**Calculated minimum direct gap and maximum zone-centre phonon frequency without LO shift for crystals of space group Amm2**

Using the unnamed code with r2SCAN, the minimum direct gap and maximum zone-centre phonon frequency without LO shift were calculated for 16 crystals of space group Amm2. The table shows the results.

| crystal | minimum direct gap (eV) | max. phonon at Γ, no LO shift (cm⁻¹) |
|---|---|---|
| SrTi2SnO6 | 2.3 | 729 |
| In4AsP3 | 0.7 | 322 |
| AlGa3Sb4 | 0.6 | 324 |
| MgZnSn4O10 | 2.2 | 753 |
| ZrGePb2O6 | 3.1 | 752 |
| MgZnCd2Se4 | 1.6 | 293 |
| Al2In2SbAs3 | 0.3 | 342 |
| ScPb2SbO6 | 1.7 | 727 |
| Si7Sn | 0.5 | 494 |
| CsLaZr2O6 | 3.8 | 722 |
| AlGa2InP4 | 1.7 | 416 |
| BaCaSn2O6 | 2.7 | 788 |
| Al4SbAs3 | 1.2 | 381 |
| BaSn2PbO6 | 2.5 | 702 |
| KLaHf2O6 | 4.3 | 780 |
| Al3InN4 | 2.4 | 752 |

In most cases, a crystal with a larger minimum direct gap also has a higher maximum zone-centre phonon frequency without LO shift. The tendency does not hold for CsLaZr2O6 and MgZnSn4O10: CsLaZr2O6 has the larger minimum direct gap, 3.8 eV against 2.2 eV, but a lower maximum zone-centre phonon frequency without LO shift, 722 cm⁻¹ against 753 cm⁻¹. Compare MgZnCd2Se4 and Si7Sn as well. The minimum direct gap of MgZnCd2Se4 (1.6 eV) is larger than that of Si7Sn (0.5 eV), while the maximum zone-centre phonon frequency without LO shift of MgZnCd2Se4 is lower, with 293 cm⁻¹ against 494 cm⁻¹.